### A computational survey of shear modulus and Debye temperature in crystals of space group R-3

This table lists 14 crystals of space group R-3 together with their shear modulus and Debye temperature, each computed with PBEsol as implemented in the unnamed plane-wave code.

| crystal | shear modulus (GPa) | elastic Debye temperature (K) |
|---|---|---|
| Al2O3 | 130.95 | 935.03 |
| Sc2O3 | 84.08 | 680.01 |
| MnNiC2O6 | 56.79 | 584.24 |
| Ga2O3 | 86.64 | 576.64 |
| Al6Ru | 69.34 | 547.38 |
| In2CdSiO6 | 70.81 | 477.16 |
| Lu3AlO6 | 76.63 | 426.57 |
| In2O3 | 59.83 | 413.37 |
| CaLa2MnO6 | 48.72 | 404.17 |
| MgGeS3 | 33.71 | 393.60 |
| MgHfF6 | 36.33 | 388.49 |
| Lu2CdSiO6 | 55.41 | 378.08 |
| TiMnF6 | 19.32 | 329.53 |
| Sn | 19.00 | 181.65 |

Al2O3 shows the highest shear modulus of the set (130.95 GPa). At the other end lies Sn, with 19.00 GPa. On the whole, the data show a positive tendency, with a higher shear modulus mostly found alongside a higher Debye temperature. MnNiC2O6 and Lu3AlO6 run counter to this tendency. The Debye temperature of MnNiC2O6 (584.24 K) exceeds that of Lu3AlO6 (426.57 K), whereas the shear modulus of MnNiC2O6 (56.79 GPa) is lower than that of Lu3AlO6 (76.63 GPa). A mean shear modulus of 92.31 GPa is obtained for the 3 crystals that contain aluminium, as opposed to 51.88 GPa for the rest of the set. For Al2O3 130.95 GPa, Ga2O3 86.64 GPa, In2O3 59.83 GPa, where one element moves down its group while the rest of the composition is unchanged, each step lowers the shear modulus.